# Films that contain hafnium: minimum direct gap and ionisation energy

Listed here are 9 films that contain hafnium together with their minimum direct gap and ionisation energy. The values were computed with PBE in Quantum ESPRESSO 7.5. Structural relaxation had been carried out earlier with PBEsol, not with the method of these calculations.

| crystal | crystal structure | film | minimum direct gap (eV) | ionisation energy (eV) |
|---|---|---|---|---|
| HfSiC2(11-20) | R3m | 6.6 Å | 0.9 | 3.8 |
| HfWO4(100) | P2_1 | 9.8 Å | 0.5 | 4.5 |
| Hf2SeO3(100) | – | 10 Å, Se at the surface | 0.9 | 5.6 |
| HfGeO4(001) | P2/c | 9.9 Å | 2.6 | 5.7 |
| ZrHfO4(010) | P2_1/m | 7.1 Å | 3.6 | 5.8 |
| HfO2(100) | P4_2/nmc | 3.6 Å | 4.0 | 6.0 |
| ZrHfS4(010) | P2_1/c | 12.5 Å | 1.0 | 6.4 |
| HfSnO4(010) | Cmmm | 13.6 Å | 2.0 | 7.3 |
| HfSiO4(110) | I4_1/amd | 9.3 Å | 4.6 | 7.9 |

The data show that a higher ionisation energy is usually found alongside a larger minimum direct gap. HfGeO4(001) and ZrHfS4(010) do not follow the tendency. The minimum direct gap is 2.6 eV for HfGeO4(001) and 1.0 eV for ZrHfS4(010), so larger for HfGeO4(001), while the ionisation energy of HfGeO4(001) (5.7 eV) is lower than that of ZrHfS4(010) (6.4 eV). Of all entries, HfSiO4(110) has the largest minimum direct gap (4.6 eV) and HfWO4(100) the smallest (0.5 eV).